**Crystals of space group R-3m that contain hafnium: Fermi velocity, density of states near the Fermi level, density and formation energy**

Below are calculated Fermi velocity, density of states near the Fermi level, density and formation energy for 8 crystals of space group R-3m that contain hafnium. Method: PBE, program: GPAW 26.7.0.

```
crystal  mean Fermi velocity (×10⁵ m/s)  DOS within 0.2 eV of the Fermi level (states/eV per atom)  density (g/cm³)  formation energy (eV/atom)
Hf2PN                             4.122                                                        0.2            11.26                      -1.339
HfTaC2                            7.384                                                        0.3            13.42                      -0.861
HfNbC2                            6.263                                                        0.3            10.34                      -0.826
Hf2SiC                            5.798                                                        0.4            10.49                      -0.730
HfTiGe2                           3.934                                                        0.3             8.20                      -0.516
HfWC2                             5.998                                                        0.3            14.11                      -0.492
HfNbGe2                           3.928                                                        0.6             9.06                      -0.347
ZrHf                              4.395                                                        1.5             9.80                       0.059
```

Of all the crystals here, Hf2PN has the lowest formation energy, -1.339 eV/atom, and ZrHf the highest, 0.059 eV/atom. Density of states near the Fermi level and formation energy tend to move together here. The crystals with a higher density of states near the Fermi level mostly show a higher formation energy. This does not hold for Hf2SiC and HfWC2, though: the density of states near the Fermi level of Hf2SiC is higher (0.4 states/eV per atom compared with 0.3 states/eV per atom), yet its formation energy is lower than that of HfWC2 (-0.730 eV/atom compared with -0.492 eV/atom).